The table below gives the band gap, effective electron mass and effective hole mass of 9 crystals of three elements, calculated with AM05 in Quantum ESPRESSO. The structures used here had already been relaxed with another method, PBEsol.

\begin{tabular}{lrrr}
\hline
crystal & band gap (eV) & electron mass (mₑ) & hole mass (mₑ) \\
\hline
Mg4TeS3 (P3m1) & 1.4 & 0.25 & 0.472 \\
CuRhO2 (R-3m) & 0.6 & 0.53 & 1.947 \\
NaBBr4 (Cmcm) & 4.3 & 0.41 & 2.210 \\
In4AsP3 (Cm) & 0.3 & 0.03 & 0.071 \\
ZnCd4Te5 (R3m) & 0.7 & 0.07 & 0.158 \\
Zn5Te4Se (R3m) & 0.7 & 0.10 & 0.196 \\
NaLi5As2 (P3m1) & 0.8 & 0.33 & 0.441 \\
NaBCl4 (Cmcm) & 5.6 & 0.47 & 2.734 \\
TiHgO3 (R-3c) & 1.4 & 0.42 & 3.551 \\
\hline
\end{tabular}

- If we sort the table by effective hole mass, TiHgO3 comes out on top with 3.551 mₑ and In4AsP3 at the bottom with 0.071 mₑ.
- You will see that effective electron mass and effective hole mass tend to rise together: where the effective electron mass is larger, the effective hole mass is mostly larger as well.
- A counterexample is CuRhO2, which has a larger effective electron mass than TiHgO3 (0.53 mₑ against 0.42 mₑ) and still an effective hole mass that is smaller (1.947 mₑ against 3.551 mₑ).
- The mean effective hole mass is 0.275 mₑ for the 3 crystals that contain tellurium and 1.826 mₑ for all the others.

The band gaps given here come from AM05, which usually gives smaller values than measurements.